This table covers 10 crystals of space group F-43m that contain oxygen. Their mean nearest-neighbour distance, refractive index and band gap were calculated with PBE using VASP.

| crystal | mean nearest-neighbour distance (Å) | long-wavelength refractive index | band gap (eV) |
|---|---|---|---|
| MgZnAl4O8 | 1.939 | 1.81 | 4.3 |
| HfSnO4 | 1.937 | 1.51 | 3.7 |
| Mg4SiSnO8 | 1.887 | 1.84 | 3.0 |
| CsLiCrO4 | 1.946 | 1.64 | 2.8 |
| SnSiO4 | 1.671 | 1.50 | 2.8 |
| BaTiSnPbO6 | 2.175 | 2.50 | 2.7 |
| KLaHfTiO6 | 2.151 | 2.37 | 2.4 |
| KNaNbSbO6 | 2.158 | 2.18 | 2.2 |
| KNaTaNbO6 | 2.166 | 2.41 | 1.8 |
| MgZnIn4O8 | 2.097 | 2.10 | 1.5 |

Of the crystals listed, BaTiSnPbO6 has the largest mean nearest-neighbour distance, 2.175 Å, and SnSiO4 the smallest, 1.671 Å. In most cases, a crystal whose refractive index is higher also has a larger mean nearest-neighbour distance. Against the trend, Mg4SiSnO8 combines a higher refractive index than CsLiCrO4 (1.84 versus 1.64) with a smaller mean nearest-neighbour distance (1.887 Å versus 1.946 Å).